### A table of calculated mean nearest-neighbour distance and longitudinal speed of sound for crystals that contain arsenic

We calculated the mean nearest-neighbour distance and longitudinal speed of sound of 19 crystals that contain arsenic with PBEsol, using the unnamed code, and collected the results in the table below.

```
crystal,mean nearest-neighbour distance (Å),longitudinal speed of sound (km/s)
Ga6SbAsP4 (C222),2.3969,5.4
Ga3AsN2 (I-4m2),2.0661,5.9
Al3AsN2 (I-4m2),2.0193,7.4
In2SbAs (Pmn2_1),2.6792,3.7
Al4AsP3 (R3m),2.3774,7.2
In6SbAsP4 (C222),2.5844,4.3
Al2AsP (P-6m2),2.5529,6.4
In2SbAs (Pmm2),2.6944,3.7
In2SbAs (P-4m2),2.7011,3.7
InAs (zinc blende),2.6358,4.0
AlIn2AsP2 (Cm),2.4439,5.1
Al6SbAsP4 (C222),2.4095,6.6
In3AsP2 (I-4m2),2.5655,4.5
GaIn2AsP2 (Cm),2.4418,4.8
Ga2In5As7 (R3m),2.5545,4.2
Al4SbAs3 (Pm-3m),2.6881,4.7
B4AsP3 (R3m),1.9634,10.0
In4BiAs3 (P-43m),2.6863,3.6
In2BiAs (P-4m2),2.7308,3.2
```

The mean nearest-neighbour distance ranged from 1.9634 Å for B4AsP3 to 2.7308 Å for In2BiAs. Across the table, the longitudinal speed of sound mostly decreased where the mean nearest-neighbour distance increased. The comparison of Al4SbAs3 with InAs ran counter to this: a mean nearest-neighbour distance of 2.6881 Å against 2.6358 Å came with a longitudinal speed of sound of 4.7 km/s against 4.0 km/s, so the longitudinal speed of sound of Al4SbAs3 was higher. The mean nearest-neighbour distance did not vary monotonically down the group in the series Al6SbAsP4 2.4095 Å, Ga6SbAsP4 2.3969 Å, In6SbAsP4 2.5844 Å.